# Minimum direct gap, ionisation energy, surface energy and mean nearest-neighbour distance across films with (110) faces

We calculate the minimum direct gap, ionisation energy, surface energy and mean nearest-neighbour distance of 14 films with (110) faces with r2SCAN+rVV10 in the unnamed code and collect the values in the table below.

```
crystal        crystal structure    film  minimum direct gap (eV)  ionisation energy (eV)  surface energy (J/m²)  mean nearest-neighbour distance (Å)
LaNiBi(110)         half-Heusler   9.4 Å                     0.46                     3.4                    1.1                                2.633
ScN(110)             zinc blende   8.6 Å                     2.04                     3.7                    1.9                                2.051
PbSe(110)              rock salt   8.8 Å                     1.42                     4.8                    0.4                                2.852
Pb7SeS6(110)                C2/m   8.3 Å                     1.44                     4.9                    0.5                                2.711
Ba2YNbO6(110)              Fm-3m   6.0 Å                     2.71                     5.2                    1.5                                2.109
HgZnTe2(110)               I-42d  13.4 Å                     1.23                     5.2                    0.3                                2.653
BP(110)              zinc blende  16.1 Å                     1.72                     5.7                    2.3                                1.941
MgZnTe2(110)               I-42d  20.0 Å                     2.57                     5.8                    0.5                                2.657
AlN(110)             zinc blende  18.6 Å                     3.48                     5.9                    2.7                                1.865
TiO2(110)               I4_1/amd   6.7 Å                     2.60                     6.8                    1.7                                1.843
CaF2(110)               fluorite   9.4 Å                     6.43                     7.0                    0.9                                2.296
YPO4(110)               I4_1/amd   7.3 Å                     5.24                     7.6                    1.2                                1.665
HfO2(110)               P4_2/mnm   6.9 Å                     4.52                     7.8                    1.2                                1.985
LuVO4(110)              I4_1/amd   7.5 Å                     3.01                     7.9                    1.1                                1.791
```

The table shows a tendency for the ionisation energy to increase with the minimum direct gap. ScN(110) and HgZnTe2(110) go against this tendency: ScN(110) has the larger minimum direct gap (2.04 eV against 1.23 eV), yet its ionisation energy is lower (3.7 eV against 5.2 eV). Of all entries, CaF2(110) reaches the largest minimum direct gap (6.43 eV), while LaNiBi(110) stays at the smallest (0.46 eV).